All 9 sheets that contain zinc in the table were run through GPAW with PBE+D3(BJ) to obtain their band gap and energy above the bulk.

\begin{tabular}{lrrr}
\hline
crystal & form & band gap (eV) & energy above the bulk (J/m²) \\
\hline
Zn2In2S5 & single layer & 0.0 & 0.829 \\
ZnSnTe2 & 3 layers & 0.0 & 0.480 \\
ZnSnSe2 & 3 layers & 0.0 & 0.436 \\
Zn2Sn2Te3Se3 & single layer & 0.0 & 0.351 \\
MnZnPCl & 2 layers & 0.0 & 0.321 \\
TiZnCl2O2 & 3 layers & 1.3 & 0.257 \\
ZnGeBr6 & 5 layers & 1.3 & 0.215 \\
ZnCdBr4 & single layer & 3.4 & 0.209 \\
ZnSn2O3 & 2 layers & 1.2 & 0.167 \\
\hline
\end{tabular}

The highest energy above the bulk in the table belongs to Zn2In2S5 (0.829 J/m²), the lowest energy above the bulk to ZnSn2O3 (0.167 J/m²). On the whole, energy above the bulk and band gap move in opposite directions. Where the energy above the bulk is higher, the band gap is mostly smaller. An exception is TiZnCl2O2 against ZnSn2O3. Its energy above the bulk is higher (0.257 J/m² against 0.167 J/m²), yet its band gap is larger (1.3 eV against 1.2 eV).